Crystals of space group R-3m: effective hole mass, effective electron mass and minimum direct gap

We run FLEUR MaX-R8.1 with WC on 13 crystals of space group R-3m and report their calculated effective hole mass, effective electron mass and minimum direct gap in the table. The crystal structures stem from an earlier PBEsol relaxation.

```
crystal     hole mass (mₑ)  electron mass (mₑ)  minimum direct gap (eV)
SrPb3Se2S2           0.198               0.176                     0.68
RbInSe2              0.529               0.130                     1.24
Sc3Al2N5             0.459               0.323                     1.46
Ca2AsBr              0.545               0.430                     1.49
YSc2InN4             0.399               0.385                     1.52
YGaN2                0.679               0.407                     1.91
YInN2                0.597               0.185                     1.91
LiYTe2               0.455               0.359                     1.97
YAlN2                0.452               0.310                     2.03
Sc2AlInN4            0.632               0.522                     2.05
ScInN2               0.402               0.701                     2.53
KYSe2                0.418               0.509                     2.61
KYS2                 0.541               0.548                     2.88
```

The minimum direct gap ranges from 0.68 eV for SrPb3Se2S2 to 2.88 eV for KYS2. Crystals with a larger minimum direct gap mostly have a larger effective electron mass as well. One exception involves YAlN2 and Ca2AsBr. The minimum direct gap of YAlN2 is larger (2.03 eV against 1.49 eV), but its effective electron mass is smaller (0.310 mₑ against 0.430 mₑ).